The following table presents the density of states near the Fermi level and work function of 11 films that contain tantalum, as calculated with optB88-vdW using CP2K. The atomic positions and cell shapes were taken from earlier relaxations carried out with PBE.

| crystal | crystal structure | film | DOS within 0.2 eV of the Fermi level (states/eV per atom) | work function (eV) |
|---|---|---|---|---|
| TiTaC2(110) | P4/mmm | 13.3 Å | 0.31 | 4.159 |
| TaMoN(100) | P4/nmm | 7.7 Å | 0.69 | 4.263 |
| TaNbCN(11-20) | R3m | 7.9 Å | 0.40 | 4.264 |
| Ta2C(001) | Fd-3m | 6.6 Å | 0.69 | 4.385 |
| TiTaAl4(010) | Amm2 | 3.9 Å | 0.69 | 4.408 |
| TaMoN2(10-10) | P-3m1 | 10.0 Å | 0.41 | 4.475 |
| HfTaC2(10-10) | R-3m | 5.6 Å | 0.55 | 4.497 |
| TaGe2(0001) | P6_222 | 6.8 Å | 0.95 | 4.500 |
| TaNbAl6(010) | C2/m | 7.7 Å | 0.60 | 4.629 |
| TaNi3(100) | Pmmn | 8.5 Å | 0.71 | 4.965 |
| ZrTa2N3(10-10) | P-62m | 9.2 Å | 0.38 | 5.170 |

No evident connection between the density of states near the Fermi level and the work function can be discerned in these data. On average, the density of states near the Fermi level is 0.47 states/eV per atom for the 4 crystals that contain nitrogen and 0.64 states/eV per atom for the others.